Computed band gap, bulk modulus, density and Young's modulus for a set of crystals of space group R3m that contain phosphorus

Table 1 gives calculated values of band gap, bulk modulus, density and Young's modulus for 9 crystals of space group R3m that contain phosphorus. The calculations used PBE+D3(BJ) and were run in VASP.

```
crystal   band gap (eV)  bulk modulus (GPa)  density (g/cm³)  Young's modulus (GPa)
Ga2PBr             1.23                  27              4.0                  34.48
Mg2PI              1.15                  29              3.0                  28.04
Zn2PI              0.86                  35              4.8                  34.35
Al2PBr             0.66                  26              2.7                  31.54
Mg2PBr             0.46                  32              2.5                  30.18
Mg2PCl             0.29                  35              2.0                  31.24
AsPTe2Se           0.28                  45              6.0                  75.13
AsP                0.00                  61              4.8                 115.85
WPBr               0.00                  68              8.9                 121.61
```

The data show a tendency for the band gap and the bulk modulus to move in opposite directions. A crystal with a larger band gap mostly has a lower bulk modulus. One exception concerns Mg2PI and Al2PBr. Of the two, Mg2PI has the larger band gap, at 1.15 eV compared with 0.66 eV. Its bulk modulus of 29 GPa is nevertheless higher than the 26 GPa found for Al2PBr.

A known tendency of PBE+D3(BJ) is to give band gaps below the measured ones.